# Calculated net spin moments per atom for crystals that contain germanium

The table below lists the net spin moments per atom of 8 crystals that contain germanium, calculated with MGGAC in VASP 6.6.1. All structures were relaxed with PBEsol before these calculations were carried out. The mean atomic mass in the table is not a result of the calculations but follows directly from the formula.

| crystal | structure | net moment per atom (μB) | mean atomic mass (u) |
|---|---|---|---|
| CoAg2GeSe4 | Pmn2_1 | 0.37 | 82.9 |
| FeAg2GeSe4 | Pmn2_1 | 0.50 | 82.5 |
| MnCo2Ge | Heusler | 1.26 | 61.4 |
| CaCoNiGe2 | I-4m2 | 0.22 | 60.6 |
| Mn2AlCo4Ge | P4/mmm | 1.14 | 55.7 |
| Mn2AlCo4Ge | P4/nmm | 1.14 | 55.7 |
| Fe6Ge2B | P-62m | 1.53 | 54.6 |
| Fe6SiGeB | P-6 | 1.51 | 49.6 |

Of all entries, Fe6Ge2B has the largest net spin moment per atom, at 1.53 μB, while CaCoNiGe2 has the smallest net spin moment per atom, at 0.22 μB. Mean atomic mass and net spin moment per atom run roughly against each other: the crystals with a higher mean atomic mass mostly have a smaller net spin moment per atom. An exception is found for FeAg2GeSe4 and CaCoNiGe2: FeAg2GeSe4 has the higher mean atomic mass of the two (82.5 u against 60.6 u), yet its net spin moment per atom is larger (0.50 μB against 0.22 μB). Similar mean atomic mass does not mean similar net spin moment per atom here: MnCo2Ge and CaCoNiGe2 are at 61.4 u and 60.6 u in mean atomic mass, but at 1.26 μB and 0.22 μB in net spin moment per atom.

Whether each of these crystals can be made is not settled by calculations like these, and some exist only on paper.